Calculation results for films that contain silver, mean nearest-neighbour distance, surface energy and work function

Below are 10 films that contain silver. For each, the mean nearest-neighbour distance, surface energy and work function were calculated. The calculations used r2SCAN in the unnamed code.

```
crystal             crystal structure    film  mean nearest-neighbour distance (Å)  surface energy (J/m²)  work function (eV)
CsAgF3(100)                    I4/mcm  12.6 Å                               2.2664                   0.35                 6.4
Ag8Au(100)                     I4/mmm  12.9 Å                               2.8470                   1.07                 4.1
Al3Ag(11-20)                    P-6m2   4.3 Å                               2.6588                   0.98                 4.5
Ag2Pd7(11-20)                   P-31m   9.6 Å                               2.7128                   1.57                 4.8
MgTiTlAg(110)                   F-43m   4.8 Å                               2.7718                   0.83                 4.0
ZrAg(001)                      P4/nmm  13.1 Å                               2.8911                   2.48                 4.0
In8Ag3Au(111)                   Pm-3m   3.8 Å                               2.7860                   0.55                 4.2
CuAgSn(001)                    I4/mmm  12.8 Å                               2.7010                   0.51                 4.4
Ca3Ag3SbAs2(10-10)              P-62m  12.5 Å                               2.7942                   0.96                 2.2
Zr4AgAu(101)                   P4/mmm  12.5 Å                               2.9683                   1.88                 3.2
```

In mean nearest-neighbour distance, Zr4AgAu(101) leads the table with 2.9683 Å. CsAgF3(100) comes last with 2.2664 Å. In most pairs of crystals, the one with the larger mean nearest-neighbour distance has the smaller work function. ZrAg(001) is an exception. Its mean nearest-neighbour distance is larger than that of Ca3Ag3SbAs2(10-10), 2.8911 Å against 2.7942 Å. Yet its work function is larger, 4.0 eV against 2.2 eV. The mean nearest-neighbour distance is almost equal for In8Ag3Au(111) (2.7860 Å) and Ca3Ag3SbAs2(10-10) (2.7942 Å). The work function is not: 4.2 eV for In8Ag3Au(111), 2.2 eV for Ca3Ag3SbAs2(10-10).